For 12 crystals of space group R3m that contain arsenic, the table lists elastic constant C12 and elastic constant C13 as calculated at the PET-OMAD-S level in UPET 0.3.1.

```
crystal,C12 (GPa),C13 (GPa)
Ga3In2As4N,101.73,38.22
ZnSnAsN,96.48,64.48
CuSiAsS,61.30,42.49
SrAg4SbAs,60.60,33.28
Al3InBAs5,47.56,38.66
Ga2In3AsP4,43.33,38.16
Al2GaIn2As5,39.84,33.07
Al2Ga5Sb3As4,34.13,29.83
Ga4In3Sb2As5,32.09,30.32
AlGaSbAs,31.46,30.52
In7Sb5As2,26.60,26.85
KLaAsCl,24.71,16.75
```

- Crystals with a higher elastic constant C12 mostly have a higher elastic constant C13 as well.
- Ga3In2As4N and CuSiAsS go against this: Ga3In2As4N has the higher elastic constant C12 of the two (101.73 GPa against 61.30 GPa), yet its elastic constant C13 is lower (38.22 GPa against 42.49 GPa).
- Al2Ga5Sb3As4 and AlGaSbAs likewise go against the tendency. Although Al2Ga5Sb3As4 has the higher elastic constant C12 of the two, at 34.13 GPa versus 31.46 GPa for AlGaSbAs, its elastic constant C13 of 29.83 GPa is lower than that of AlGaSbAs, which is 30.52 GPa.
- Taking only the 5 crystals that contain antimony, the mean elastic constant C12 is 36.98 GPa, compared with 59.28 GPa for all other entries.

Some of these crystals exist only on paper, and calculations of this kind do not show which of them can be made.